The mean nearest-neighbour distance, maximum zone-centre phonon frequency without LO shift, bulk modulus and shear modulus in this table belong to 11 crystals that contain sulfur and result from calculations with Stillinger-Weber in LAMMPS.

```
crystal,structure,mean nearest-neighbour distance (Å),"max. phonon at Γ, no LO shift (cm⁻¹)",bulk modulus (GPa),shear modulus (GPa)
Zn5CdTe3S3,P3m1,2.464,437.08,88,32.1
Zn3Hg2Se2S3,R3m,2.416,447.37,75,25.5
Zn2Cd3HgS6,Cm,2.419,433.65,68,32.9
Cd3Hg5S8,P3m1,2.531,374.81,66,29.9
Zn3Hg3Se5S,P3m1,2.495,417.04,63,24.5
Zn2Hg2Te2SeS,Pmm2,2.517,415.24,63,21.6
CdHg2SeS2,Cmc2_1,2.547,354.28,61,26.8
Hg6TeSeS4,P3m1,2.563,341.41,60,19.9
Hg6TeSe3S2,Pm,2.591,333.45,54,19.0
Cd3Hg3Se5S,P3m1,2.601,351.48,54,25.6
Hg3Te2S,P3m1,2.661,320.19,49,16.1
```

- The mean nearest-neighbour distance is largest for Hg3Te2S, at 2.661 Å, and smallest for Zn3Hg2Se2S3, at 2.416 Å.
- As the mean nearest-neighbour distance rises, the maximum zone-centre phonon frequency without LO shift tends to fall.
- The tendency breaks for Zn5CdTe3S3 and Zn2Cd3HgS6. With 2.464 Å against 2.419 Å, the mean nearest-neighbour distance of Zn5CdTe3S3 is larger, yet its maximum zone-centre phonon frequency without LO shift (437.08 cm⁻¹) is higher than that of Zn2Cd3HgS6 (433.65 cm⁻¹).